Below are mean nearest-neighbour distance, work function, density of states near the Fermi level and surface energy of 11 films that contain titanium. All values were calculated in VASP with PBE.

```
crystal         crystal structure    film  mean nearest-neighbour distance (Å)  work function (eV)  DOS within 0.2 eV of the Fermi level (states/eV per atom)  surface energy (J/m²)
TiMo(100)                    Cmmm   9.5 Å                                 2.62               3.645                                                        1.3                    2.4
HfTiC2(11-20)                R-3m   4.8 Å                                 2.17               3.777                                                        0.5                    3.6
TiNi(100)                    Cmcm  11.2 Å                                 2.50               3.178                                                        1.0                    2.1
Zr2TiN3(10-10)              P-3m1   5.5 Å                                 2.04               3.583                                                        0.6                    2.5
TiCu(110)                  P4/nmm   6.6 Å                                 2.56               4.249                                                        1.0                    1.8
ZrTiSi2(010)               Pmc2_1  15.5 Å                                 2.53               3.734                                                        0.6                    2.3
Ti2Ag(001)                 I4/mmm  12.1 Å                                 2.86               3.898                                                        1.7                    2.8
Ti2Si3Ge(100)                  C2   6.4 Å                                 2.56               4.221                                                        0.7                    1.7
TiNbC2(10-10)                R-3m   4.5 Å                                 2.03               4.154                                                        0.7                    3.9
Ti2CN(10-10)                P-3m1  10.4 Å                                 2.10               2.989                                                        0.6                    2.4
HfTiSi4(110)                 F222   4.3 Å                                 2.47               3.608                                                        0.5                    1.8
```

Where the density of states near the Fermi level is higher, the mean nearest-neighbour distance is mostly larger as well. Compared with HfTiSi4(110), TiNbC2(10-10) has the higher density of states near the Fermi level (0.7 states/eV per atom against 0.5 states/eV per atom), yet its mean nearest-neighbour distance of 2.03 Å is smaller than the 2.47 Å of HfTiSi4(110).